## Calculated band gap, effective electron mass and effective hole mass for crystals of three elements

This table gives calculated band gap, effective electron mass and effective hole mass of 14 crystals of three elements. The calculations were done with r2SCAN+D4 in VASP. The crystal structures had been relaxed with r2SCAN before these calculations. Mean atomic masses are taken from the formulas, not from the calculations.

```
crystal             band gap (eV)  electron mass (mₑ)  mean atomic mass (u)  hole mass (mₑ)
Ba2Bi2O5 (P2_1/c)           2.303                 0.6                  85.8           1.462
SrBeO2 (Cmcm)               4.145                 0.5                  32.2           1.367
MgSO4 (Cmcm)                6.601                 0.5                  20.1           2.585
Ca5ZnO6 (P-6m2)             2.749                 0.5                  30.1           3.540
Mg5ZnO6 (P-6m2)             3.270                 0.4                  23.6           2.921
SrHgO2 (Pnma)               0.795                 0.4                  80.1           0.699
BaCu2O2 (I4_1/amd)          1.653                 0.4                  59.3           0.961
SrZnO2 (Pnma)               2.780                 0.3                  46.2           1.663
Al3SbAs2 (Cm)               1.328                 0.3                  58.8           0.253
Al5GaN6 (P31m)              4.432                 0.3                  24.1           0.707
Be7HgTe8 (Pm)               1.389                 0.3                  80.3           0.341
CaCu2O2 (I4_1/amd)          1.724                 0.3                  39.8           0.620
Zn5Te3Se2 (Cm)              1.589                 0.1                  86.8           0.255
AlIn3N4 (Pm)                0.742                 0.1                  53.4           0.276
```

Crystals with larger effective electron masses mostly have larger effective hole masses as well. SrHgO2 and SrZnO2 go against this. SrHgO2 has the larger effective electron mass (0.4 mₑ against 0.3 mₑ), yet its effective hole mass, 0.699 mₑ, is smaller than that of SrZnO2, 1.663 mₑ. A further case is Ba2Bi2O5 against Mg5ZnO6. Although Ba2Bi2O5 has the larger effective electron mass (0.6 mₑ versus 0.4 mₑ), its effective hole mass is smaller, at 1.462 mₑ compared with 2.921 mₑ for Mg5ZnO6. Ca5ZnO6 and Al3SbAs2 mark the two ends of the range in effective hole mass, with 3.540 mₑ and 0.253 mₑ.